Using VASP, I obtained the band gap and volume per atom of 10 crystals of four elements at the PBEsol level. These calculated values are listed in the table.

| crystal | structure | band gap (eV) | volume per atom (Å³) |
|---|---|---|---|
| CsVCuN2 | P-4m2 | 0.0 | 16.7 |
| CaSn3Se2S2 | P4/mmm | 0.0 | 24.9 |
| LaPdRuSn2 | I-4m2 | 0.0 | 21.9 |
| AlGaPN | Pmn2_1 | 0.0 | 15.1 |
| BaLiCuO2 | Imma | 2.1 | 15.8 |
| SrZr2SnO6 | Cmmm | 2.3 | 13.7 |
| Ba3ZrHf2O9 | P4/mmm | 3.3 | 14.4 |
| SrZr2SnO6 | Amm2 | 3.3 | 14.3 |
| Na3SeO4F | I4/mcm | 3.4 | 13.0 |
| KNaSeO4 | P-3m1 | 3.6 | 15.3 |

As a rule, though not without exception, a crystal with a larger volume per atom has a smaller band gap here. This does not hold for KNaSeO4 and SrZr2SnO6 (Cmmm). Although KNaSeO4 has the larger volume per atom (15.3 Å³ against 13.7 Å³), its band gap (3.6 eV) is larger than that of SrZr2SnO6 (Cmmm) (2.3 eV).